Formation energy, band gap, minimum optical phonon frequency and maximum zone-centre phonon frequency without LO shift of crystals that contain selenium

The formation energy, band gap, minimum optical phonon frequency and maximum zone-centre phonon frequency without LO shift of 11 crystals that contain selenium are collected here. Each value is the result of a calculation with PBE in VASP 6.6.1.

```
crystal	structure	formation energy (eV/atom)	band gap (eV)	min. optical phonon at Γ (cm⁻¹)	max. phonon at Γ, no LO shift (cm⁻¹)
ZnSnSe2	P4/mmm	-0.026	0.000	-123	125.7
Au4SeS	Amm2	0.057	0.157	-79	289.9
GaAuTeSe	P4/mmm	-0.167	0.000	-59	172.2
Sn2SeS	R-3m	-0.426	0.000	-47	174.8
Ag8SeS3	Pm-3m	0.003	0.000	-32	210.8
Hg2SeS	P3m1	-0.153	0.000	22	224.5
ZnCd2Te2Se	P3m1	-0.507	0.368	29	199.5
BaAg2Se2	I4/mmm	-0.876	0.624	46	154.3
Mg2GeSe3	P-3m1	-0.874	0.949	52	299.0
ZrZnSeC	P3m1	0.011	0.631	74	720.6
Be4Se3S	P-43m	-0.850	2.595	143	612.6
```

Crystals with a larger band gap tend to have a higher minimum optical phonon frequency as well. Not every crystal fits. Au4SeS has the larger band gap (0.157 eV, against 0.000 eV for Ag8SeS3) but the lower minimum optical phonon frequency (-79 cm⁻¹, against -32 cm⁻¹). Read a negative frequency in the table as an imaginary one. Its presence means this form of the structure is not stable. These results say nothing about whether each crystal can actually be made. Some are known only from calculations.